**Table of mean nearest-neighbour distance, transverse speed of sound and Poisson's ratio for crystals of space group P1**

The table below lists the mean nearest-neighbour distance, transverse speed of sound and Poisson's ratio of 19 crystals of space group P1. All values were calculated with MACE-MPA-0 in MACE.

```
crystal        mean nearest-neighbour distance (Å)  transverse speed of sound (km/s)  Poisson's ratio
Zn4AsPH2O10                                 1.5730                             2.578            0.287
SiGe3N4O2                                   1.7447                             3.912            0.233
SiGeSO3                                     1.7451                             2.897            0.186
Si3GeC2S2O2                                 1.8076                             3.578            0.185
CaMgGe4O10                                  1.8443                             3.865            0.271
Al5InWO12                                   1.9072                             3.825            0.310
Al3GaIn2N6                                  1.9531                             4.163            0.270
ScAlGa2In4O12                               1.9621                             2.181            0.333
AlInSO2                                     1.9723                             2.922            0.269
AlIn5WO12                                   1.9962                             2.953            0.329
MgZn3Cd2O6                                  2.0294                             2.368            0.368
MgZnCd2O4                                   2.0516                             2.311            0.370
Cs4Na3LiSi2O8                               2.0800                             1.622            0.340
ReWMo2As4P4                                 2.3469                             3.132            0.272
Ga6In2SbAsP6                                2.4268                             2.789            0.284
ZrHfV2S8                                    2.4415                             2.539            0.343
Ru2Os2GeSn3                                 2.5592                             2.457            0.296
CdCu2GeTe4                                  2.6258                             1.424            0.364
RbK3Sn2I12                                  3.0833                             0.769            0.371
```

Of all crystals in the table, RbK3Sn2I12 has the largest mean nearest-neighbour distance, at 3.0833 Å, and Zn4AsPH2O10 the smallest, at 1.5730 Å. The Poisson's ratio and the mean nearest-neighbour distance move mostly in the same direction: a higher Poisson's ratio usually goes with a larger mean nearest-neighbour distance. Compare ScAlGa2In4O12 with ReWMo2As4P4: although ScAlGa2In4O12 has the higher Poisson's ratio, 0.333 as opposed to 0.272, its mean nearest-neighbour distance (1.9621 Å) is smaller than that of ReWMo2As4P4 (2.3469 Å). A further exception is MgZn3Cd2O6: its Poisson's ratio of 0.368 is higher than that of Ru2Os2GeSn3 (0.296), yet its mean nearest-neighbour distance of 2.0294 Å is smaller than that of Ru2Os2GeSn3, which is 2.5592 Å.